The values in the table come from r2SCAN+SOC calculations in the unnamed code and give the formation energy and lattice parameter a of 10 crystals of space group P6_3/mmc that contain nitrogen.

```json
[
  {"crystal": "TiMoN2", "formation energy (eV/atom)": -1.08, "a (Å)": 2.8530},
  {"crystal": "Ti2GaN", "formation energy (eV/atom)": -1.33, "a (Å)": 2.9973},
  {"crystal": "LuTaN2", "formation energy (eV/atom)": -1.72, "a (Å)": 3.1293},
  {"crystal": "ScTaN2", "formation energy (eV/atom)": -1.87, "a (Å)": 3.0572},
  {"crystal": "NbMoN2", "formation energy (eV/atom)": -0.89, "a (Å)": 2.9009},
  {"crystal": "Ti2AlN", "formation energy (eV/atom)": -1.30, "a (Å)": 2.9773},
  {"crystal": "CdWN2", "formation energy (eV/atom)": -0.16, "a (Å)": 2.9624},
  {"crystal": "YTaN2", "formation energy (eV/atom)": -1.64, "a (Å)": 3.1709},
  {"crystal": "TaMoN2", "formation energy (eV/atom)": -0.89, "a (Å)": 2.8948},
  {"crystal": "ZnWN2", "formation energy (eV/atom)": -0.39, "a (Å)": 2.9028}
]
```

The lattice parameter a is largest for YTaN2, at 3.1709 Å, and smallest for TiMoN2, at 2.8530 Å. On the whole, the formation energy falls as the lattice parameter a rises, with some exceptions. The tendency does not hold for CdWN2 and TiMoN2. With 2.9624 Å against 2.8530 Å, CdWN2 has the larger lattice parameter a, yet its formation energy is higher: -0.16 eV/atom against -1.08 eV/atom. The mean lattice parameter a is 2.8829 Å among the 3 crystals that contain molybdenum and 3.0282 Å among the others.